**Computed band gaps for crystals that contain selenium**

Calculations with VASP at the LDA level yielded the band gaps reported below for 12 crystals that contain selenium. The mean atomic mass is not a calculated result but follows directly from the chemical formula.

| crystal | structure | band gap (eV) | mean atomic mass (u) |
|---|---|---|---|
| In3Se | Cu3Au type | 0.00 | 106 |
| InSe | P6_3/mmc | 0.30 | 97 |
| InSe2 | P4/nmm | 0.00 | 91 |
| TiSeS | P3m1 | 0.00 | 53 |
| BeSe2 | C2/c | 0.00 | 56 |
| ZnSe | R3m | 1.18 | 72 |
| Sn4SeS3 | Pm | 0.56 | 81 |
| Cu2ZnSnSe4 | I-4 | 0.01 | 78 |
| Na3SeI | Pm-3m | 2.25 | 55 |
| Sb2Se3 | Pnma | 0.84 | 96 |
| CaSe | NiAs type | 1.89 | 60 |
| SnSe | Pnma | 0.43 | 99 |

Within this table, the mean atomic mass and the band gap show no clear relation to each other. The band gaps obtained with LDA are, as a rule, smaller than those found by measurement.